The following table gathers 9 point defects in crystals that contain oxygen. For each of them, the maximum atomic spin moment and distance to the site's neighbours were obtained by calculation with SOGGA in VASP.

| crystal | crystal structure | defect | max. spin moment of an atom (μB) | mean distance to neighbours (Å) |
|---|---|---|---|---|
| NiO | R-3m | Pb-doped, cell of 28 atoms | 1.29 | 2.38 |
| SrTiO3 | I4/mcm | Si-doped, cell of 40 atoms | 0.44 | 2.33 |
| HfSiO4 | I4_1/amd | Ru-doped, cell of 48 atoms | 2.80 | 2.20 |
| Ba2SnO4 | I4/mmm | Bi-doped, cell of 35 atoms | 0.17 | 2.19 |
| MgO2 | Pa-3 | Br-doped, cell of 48 atoms | 0.46 | 2.19 |
| HfO2 | P4_2/nmc | 6.25% W | 1.52 | 2.03 |
| TiO2 | P4_2/mnm | Cr-doped, cell of 24 atoms | 1.88 | 1.91 |
| MgMoO4 | P2/c | V-doped, cell of 24 atoms | 0.19 | 1.79 |
| Cu2GeO4 | I4_1/amd | Si-doped, cell of 28 atoms | 0.56 | 1.66 |

Of all the crystals in the table, Ru-doped HfSiO4 has the largest maximum atomic spin moment, 2.80 μB, and Bi-doped Ba2SnO4 the smallest, 0.17 μB. If one sorts the table by maximum atomic spin moment, the distance to the site's neighbours shows no clear pattern along the list.